Calculated maximum gap near the Fermi level, substitution energy and change in volume per atom across lithium-doped crystals

Here are 9 lithium-doped crystals with their maximum gap near the Fermi level, substitution energy and change in volume per atom. None of these numbers were measured. They come from PBEsol calculations run in VASP 6.6.1.

\begin{tabular}{lrrrrr}
\hline
crystal & crystal structure & defect & max. gap near the Fermi level (eV) & substitution energy (eV) & change in volume (\%) \\
\hline
Mg4ZnCdO6 & P-3m1 & Li-doped, cell of 48 atoms & 2.21 & 0.42 & -0.556 \\
ZnCd2Te3 & P3m1 & Li-doped, cell of 24 atoms & 0.92 & -0.22 & -0.063 \\
Mg2Cd3Te5 & R3m & Li-doped, cell of 30 atoms & 1.12 & 0.91 & -1.073 \\
ZnS & R3m & Li-doped, cell of 30 atoms & 2.16 & 0.51 & -0.123 \\
MgZn2O3 & Cm & Li-doped, cell of 36 atoms & 1.79 & 0.77 & -0.822 \\
NaAuO2 & Cmcm & Li-doped, cell of 32 atoms & 0.98 & 0.09 & -1.948 \\
Na3ClO & Pm-3m & Li-doped, cell of 40 atoms & 2.10 & -0.53 & -1.422 \\
Na3BiO4 & P2/c & Li-doped, cell of 32 atoms & 2.27 & -0.30 & -1.647 \\
Mg3ZnO4 & Pm-3m & Li-doped, cell of 64 atoms & 2.71 & -0.37 & -0.668 \\
\hline
\end{tabular}

Does the substitution energy follow the change in volume per atom here? Not in any clear way. At the top for change in volume per atom stands Li-doped ZnCd2Te3, with -0.063 %. At the bottom stands Li-doped NaAuO2, with -1.948 %. The 3 crystals that contain sodium have a mean change in volume per atom of -1.672 %. The others average -0.551 %.

All defects here carry no charge. Their energies assume that atoms are exchanged with the pure elements.